Below are density and mean nearest-neighbour distance for 8 crystals of the CsCl type that contain iridium, as obtained from calculations with PET-OMat-S in UPET. Unlike the other columns, the mean atomic mass does not come from the calculations but from the formula.

| crystal | density (g/cm³) | mean nearest-neighbour distance (Å) | mean atomic mass (u) |
|---|---|---|---|
| PtIr | 20.910 | 2.713 | 193.65 |
| LuIr | 16.165 | 2.904 | 183.59 |
| CuIr | 16.122 | 2.577 | 127.88 |
| ZnIr | 15.307 | 2.628 | 128.80 |
| GaIr | 15.210 | 2.648 | 130.97 |
| InIr | 14.781 | 2.819 | 153.52 |
| IrSi | 13.506 | 2.601 | 110.15 |
| AlIr | 13.290 | 2.610 | 109.60 |

Crystals with a higher mean atomic mass tend to have a larger mean nearest-neighbour distance as well. The tendency does not hold for CuIr compared with AlIr. With mean atomic mass values of 127.88 u and 109.60 u, their mean nearest-neighbour distances are 2.577 Å and 2.610 Å, so the mean nearest-neighbour distance of CuIr is smaller. Along the series AlIr 2.610 Å, GaIr 2.648 Å, InIr 2.819 Å, where one element moves down its group, the mean nearest-neighbour distance rises at each step. LuIr has the largest mean nearest-neighbour distance, at 2.904 Å. CuIr has the smallest, at 2.577 Å.